This table covers 9 zirconium vacancies in crystals that contain oxygen. It shows outward shift of the neighbours, maximum shift of a host atom and defect formation energy. Each value is a MACE-MPA-0 result from MACE.

| crystal | crystal structure | defect | mean outward shift of neighbours (Å) | max. shift of a host atom (Å) | defect formation energy (eV) |
|---|---|---|---|---|---|
| ZrTiGe2O8 | Immm | Zr vacancy, cell of 47 atoms | 0.05 | 0.248 | 14.279 |
| ZrTiO4 | I-4m2 | Zr vacancy, −1% biaxial strain in the (001) plane, cell of 29 atoms | 0.13 | 0.428 | 14.299 |
| Zr4O | Pm-3m | Zr vacancy (14-fold site), cell of 39 atoms | 0.02 | 0.061 | 0.787 |
| Ba2ZrSnO6 | Fm-3m | Zr vacancy, cell of 39 atoms | 0.09 | 0.144 | 14.906 |
| ZrSiO | P4/nmm | Zr vacancy, cell of 23 atoms | 0.17 | 0.186 | 3.295 |
| BaZr2PbO6 | I4mm | Zr vacancy, cell of 29 atoms | 0.10 | 0.415 | 14.977 |
| Zr3HfO8 | I-42m | Zr vacancy (site 2 of 2), cell of 23 atoms | 0.30 | 0.313 | 15.194 |
| BaZrO3 | Cmmm | Zr vacancy, +0.8% biaxial strain in the (110) plane, cell of 29 atoms | 0.10 | 0.226 | 15.814 |
| Zr3O | R-3c | Zr vacancy, cell of 31 atoms | 0.03 | 0.066 | 0.569 |

As a rule, a larger maximum shift of a host atom goes with a larger outward shift of the neighbours. Some crystals may not follow it. One exception is the Zr vacancy in BaZr2PbO6 compared with the Zr vacancy in ZrSiO. The maximum shift of a host atom of the Zr vacancy in BaZr2PbO6 is larger (0.415 Å against 0.186 Å). Its outward shift of the neighbours, 0.10 Å, is still smaller than the 0.17 Å of the Zr vacancy in ZrSiO. At the top of the range is the Zr vacancy in ZrTiO4, with the largest maximum shift of a host atom: 0.428 Å. At the bottom is the Zr vacancy in Zr4O, with 0.061 Å.

Neutral defects are considered. Atoms are exchanged with the pure elements when the energies are computed.